### The defect formation energy, outward shift of the neighbours and maximum shift of a host atom of point defects in crystals that contain germanium

The table below lists the defect formation energy, outward shift of the neighbours and maximum shift of a host atom of 10 point defects in crystals that contain germanium, all calculated with r2SCAN in VASP.

\begin{tabular}{lrrrrr}
\hline
crystal & crystal structure & defect & defect formation energy (eV) & mean outward shift of neighbours (Å) & max. shift of a host atom (Å) \\
\hline
Mg8SiGe3 & Pm-3m & Ge vacancy, cell of 23 atoms & 2.88 & -0.04 & 0.0 \\
Si2GeSn & Pmm2 & Si vacancy (next to 4 Ge), cell of 23 atoms & 2.75 & -0.19 & 0.3 \\
Si4GeC3 & Amm2 & Ge-on-C antisite (site 2 of 2), cell of 32 atoms & 1.47 & 0.29 & 0.3 \\
Ge3C & R3m & Ge-on-C antisite, cell of 28 atoms & 0.32 & 0.31 & 0.4 \\
SiGe3 & P3m1 & Si-on-Ge antisite (site 3 of 9), cell of 36 atoms & -0.10 & -0.04 & 0.0 \\
RuGe & CsCl type & Ru vacancy, cell of 31 atoms & 1.44 & -0.05 & 0.1 \\
Si7GeSn2 & Imm2 & Si vacancy (site 4 of 7), cell of 29 atoms & 2.08 & -0.60 & 2.3 \\
Ru4Si3Ge & R3 & Si vacancy, cell of 31 atoms & 2.96 & -0.04 & 0.1 \\
Si2Ge3SnN8 & Pm & N vacancy (site 4 of 8), cell of 27 atoms & 4.30 & 0.15 & 0.9 \\
Si2Ge3C & P3m1 & Si-on-C antisite, cell of 24 atoms & -2.39 & 0.26 & 0.3 \\
\hline
\end{tabular}

If the table is split into the 3 crystals that contain tin and the remainder, the mean maximum shift of a host atom is 1.2 Å for the first group and 0.2 Å for the second. For these crystals, the defect formation energy and the maximum shift of a host atom seem to vary independently of each other. All defects considered here are neutral, and the energies refer to exchanging atoms with the pure elements.